Electron affinity, ionisation energy and minimum direct gap for a set of films with (110) faces

For 13 films with (110) faces, the electron affinity, ionisation energy and minimum direct gap below were calculated with HSE06@PBE in GPAW. All crystal structures had first been relaxed with r2SCAN.

```
crystal,crystal structure,film,electron affinity (eV),ionisation energy (eV),minimum direct gap (eV)
SrF2(110),fluorite,8.2 Å,0.8,8.330,7.50
Li2SiO3(110),Cmc2_1,9.3 Å,1.2,6.997,5.86
LiCl(110),rock salt,3.6 Å,1.6,8.017,6.46
CsTlICl(110),P4mm,3.4 Å,1.8,5.402,3.59
SnC(110),zinc blende,"5.4 Å, H-capped",2.1,5.145,3.32
Cs2Te3(110),Cmc2_1,13.7 Å,3.0,4.426,1.46
MgSe(110),zinc blende,16.8 Å,3.2,6.849,3.66
SiGe(110),zinc blende,"15.7 Å, H-capped",3.3,4.722,1.45
GeSnSe2(110),Cmc2_1,8.3 Å,3.6,4.869,1.31
ZnSe(110),zinc blende,12.0 Å,3.7,6.338,2.68
SiO2(110),C222_1,13.2 Å,3.9,7.656,3.71
ZnO(110),P4_2/mnm,17.6 Å,4.7,7.361,2.63
ZnSiP2(110),I-42d,5.7 Å,5.0,5.950,0.91
```

As a tendency, the minimum direct gap is larger where the ionisation energy is higher. Compare ZnO(110) and CsTlICl(110): ZnO(110) has the higher ionisation energy (7.361 eV, 5.402 eV), but the smaller minimum direct gap (2.63 eV, 3.59 eV).

Another exception follows from ZnSiP2(110) and Cs2Te3(110). Although ZnSiP2(110) has a higher ionisation energy (5.950 eV, against 4.426 eV for Cs2Te3(110)), its minimum direct gap is smaller: 0.91 eV against 1.46 eV. Of these, SrF2(110) has the largest minimum direct gap (7.50 eV) and ZnSiP2(110) the smallest minimum direct gap (0.91 eV).